**Maximum atomic spin moment, density and volume per atom of crystals of three elements**

The following table collects calculated maximum atomic spin moment, density and volume per atom for 8 crystals of three elements. We obtain them with vdW-DF-C09 in SIESTA.

```
crystal,max. spin moment of an atom (μB),density (g/cm³),volume per atom (Å³)
NbMoO5 (Amm2),0.25,4.728,13.49
CaCo2O6 (P-31m),1.11,4.220,11.10
NiH2O2 (P-3m1),1.58,4.278,7.20
MnAlCo2 (Heusler),2.51,7.372,11.25
CoPtF6 (R-3),2.63,6.567,11.63
MnAlCu2 (Heusler),3.25,6.974,12.44
BiFeO3 (R3c),3.65,8.582,12.11
KCrF3 (I4/mcm),3.67,3.551,13.85
```

Of all entries, BiFeO3 has the highest density, at 8.582 g/cm³, and KCrF3 the lowest density, at 3.551 g/cm³. Across the table, the maximum atomic spin moment and the density vary without any evident connection. With 3.65 μB and 3.67 μB, BiFeO3 and KCrF3 almost match in maximum atomic spin moment, yet they reach a density of 8.582 g/cm³ and 3.551 g/cm³.